Below are the minimum direct gap, elastic constant C13 and longitudinal speed of sound of 6 crystals that contain silicon, all calculated with PW91 in SIESTA.

```
crystal             minimum direct gap (eV)  C13 (GPa)  longitudinal speed of sound (km/s)
Ti2Pt2SiGe (P-4m2)                     0.86        142                               5.219
MgSiN2 (I-42d)                         3.70        144                               9.800
MgSiP2 (I-42d)                         1.40         58                               7.194
SiSn (P3m1)                            0.29         25                               4.960
CrSi2 (P6_422)                         0.51         96                               8.768
MgSiAs2 (I-42d)                        1.33         48                               5.316
```

In terms of elastic constant C13, the range runs from 25 GPa for SiSn up to 144 GPa for MgSiN2. There is a tendency for a higher elastic constant C13 to come with a higher longitudinal speed of sound. Against this, Ti2Pt2SiGe has a higher elastic constant C13 than MgSiP2 (142 GPa against 58 GPa), while its longitudinal speed of sound is lower: 5.219 km/s against 7.194 km/s.